Below are defect formation energy, maximum shift of a host atom and maximum gap near the Fermi level of 6 carbon interstitials in crystals that contain carbon. None of the values is measured. They were computed in VASP 6.6.1 with PBEsol.

<table>
<tr><th>crystal</th><th>crystal structure</th><th>defect</th><th>defect formation energy (eV)</th><th>max. shift of a host atom (Å)</th><th>max. gap near the Fermi level (eV)</th></tr>
<tr><td>TiSiC2</td><td>R3m</td><td>C interstitial, cell of 29 atoms</td><td>1.51</td><td>0.4</td><td>0.472</td></tr>
<tr><td>SiC</td><td>wurtzite</td><td>C interstitial, cell of 37 atoms</td><td>6.62</td><td>0.6</td><td>0.518</td></tr>
<tr><td>C</td><td>P6_3/mmc</td><td>C interstitial, cell of 49 atoms</td><td>11.69</td><td>0.7</td><td>0.850</td></tr>
<tr><td>GeSiC2</td><td>R3m</td><td>C interstitial, cell of 29 atoms</td><td>5.80</td><td>0.7</td><td>0.891</td></tr>
<tr><td>ZnCO3</td><td>R-3c</td><td>C interstitial, cell of 41 atoms</td><td>4.85</td><td>0.7</td><td>1.869</td></tr>
<tr><td>MgCO3</td><td>R-3c</td><td>C interstitial, cell of 31 atoms</td><td>5.72</td><td>0.7</td><td>2.043</td></tr>
</table>

The trend is positive. A larger maximum gap near the Fermi level usually comes with a larger maximum shift of a host atom. Split the table by whether the crystals contain silicon. The 3 that do average 0.627 eV in maximum gap near the Fermi level. The rest average 1.587 eV. At the top of the maximum gap near the Fermi level range is the C interstitial in MgCO3, with 2.043 eV. At the bottom is the C interstitial in TiSiC2, with 0.472 eV. Defects are treated as neutral. The reference for exchanged atoms is the pure elements.